We calculated the band gap and formation energy of 11 crystals of space group P2/m that contain oxygen with r2SCAN, using GPAW, and list them in the table.

```
crystal     band gap (eV)  formation energy (eV/atom)
Ir3WO8               0.00                     −1.2329
Ru3WO8               0.00                     −1.4470
AlInCu2O4            1.39                     −1.7184
Mg2ZnCd3O6           0.78                     −1.7372
HfTiO                0.00                     −1.8878
TiRu2WO8             0.00                     −1.9184
HfCd4SnO8            1.53                     −1.9190
NbVMo2O8             0.00                     −2.3168
LaYCu2O4             2.60                     −2.5196
Nb2O5                2.09                     −2.8983
Zr3SiO8              3.22                     −3.3586
```

Crystals with a higher formation energy tend to have a smaller band gap. AlInCu2O4 and NbVMo2O8 provide a counterexample. The formation energy of AlInCu2O4 is higher (−1.7184 eV/atom against −2.3168 eV/atom), but the band gap of AlInCu2O4 is larger (1.39 eV against 0.00 eV). Although the formation energy of TiRu2WO8 (−1.9184 eV/atom) is close to that of HfCd4SnO8 (−1.9190 eV/atom), their band gaps differ clearly: 0.00 eV against 1.53 eV. Averaged over the 3 crystals that contain tungsten, the band gap comes to 0.00 eV. For the remaining crystals the mean is 1.45 eV.